Films with (111) faces that contain germanium: minimum direct gap and electron affinity

Below are 7 films with (111) faces that contain germanium with their minimum direct gap and electron affinity. The values come from PBE calculations in GPAW 26.7.0. The geometries used here come from relaxations with PBEsol.

```json
[
  {"crystal": "Mg2Ge(111)", "crystal structure": "–", "film": "11 Å, Mg at the surface", "minimum direct gap (eV)": 0.702, "electron affinity (eV)": 2.786},
  {"crystal": "Mg4Be2Ge3(111)", "crystal structure": "–", "film": "11 Å, Be at the surface", "minimum direct gap (eV)": 0.581, "electron affinity (eV)": 4.528},
  {"crystal": "Ge(111)", "crystal structure": "diamond", "film": "9.8 Å, H-capped", "minimum direct gap (eV)": 0.566, "electron affinity (eV)": 3.770},
  {"crystal": "Ge4H(111)", "crystal structure": "–", "film": "13 Å, H-capped, H at the surface", "minimum direct gap (eV)": 0.383, "electron affinity (eV)": 4.031},
  {"crystal": "Ge4Cl(111)", "crystal structure": "–", "film": "13 Å, H-capped, Cl at the surface", "minimum direct gap (eV)": 0.267, "electron affinity (eV)": 5.596},
  {"crystal": "Ge4F(111)", "crystal structure": "–", "film": "13 Å, H-capped, F at the surface", "minimum direct gap (eV)": 0.241, "electron affinity (eV)": 6.772},
  {"crystal": "Ge4Br(111)", "crystal structure": "–", "film": "13 Å, H-capped, Br at the surface", "minimum direct gap (eV)": 0.239, "electron affinity (eV)": 5.166}
]
```

The minimum direct gap tends to fall as the electron affinity rises. The tendency does not hold for Mg4Be2Ge3(111) and Ge(111). Although Mg4Be2Ge3(111) has the larger electron affinity of the two (4.528 eV, 3.770 eV), its minimum direct gap of 0.581 eV is larger than the 0.566 eV of Ge(111). Ge4F(111) has the largest electron affinity in the table (6.772 eV) and Mg2Ge(111) the smallest (2.786 eV).